# Volume per atom and density across crystals that contain silicon

The table lists the volume per atom and density of 9 crystals that contain silicon, calculated with HSE06 in the unnamed code. The mean atomic mass column is taken from the formulas rather than computed.

| crystal | structure | volume per atom (Å³) | mean atomic mass (u) | density (g/cm³) |
|---|---|---|---|---|
| SiC | wurtzite | 10.284 | 20.05 | 3.237 |
| TiNb2SiC4 | P3m1 | 12.761 | 38.73 | 5.039 |
| SiGe4Sn3C8 | Fmm2 | 13.043 | 48.18 | 6.134 |
| Cu2SiSnP4 | I-4 | 19.455 | 49.72 | 4.244 |
| Si3Ge4Sn | P-43m | 23.039 | 61.69 | 4.446 |
| RuSi | P2_13 | 12.844 | 64.58 | 8.349 |
| ZrMnIrSi | F-43m | 14.257 | 91.62 | 10.671 |
| Ag2SiTe3 | Cmc2_1 | 30.650 | 104.44 | 5.658 |
| HfTa3Si2 | Fmm2 | 16.543 | 129.58 | 13.007 |

Crystals with a higher mean atomic mass tend to have a larger volume per atom as well. Compare RuSi and Cu2SiSnP4: RuSi has the higher mean atomic mass, 64.58 u against 49.72 u, yet its volume per atom of 12.844 Å³ is smaller than the 19.455 Å³ found for Cu2SiSnP4. Mean volume per atom: 12.029 Å³ for the 3 crystals that contain carbon, 19.465 Å³ for the others. In this set, the volume per atom is largest for Ag2SiTe3 (30.650 Å³) and smallest for SiC (10.284 Å³).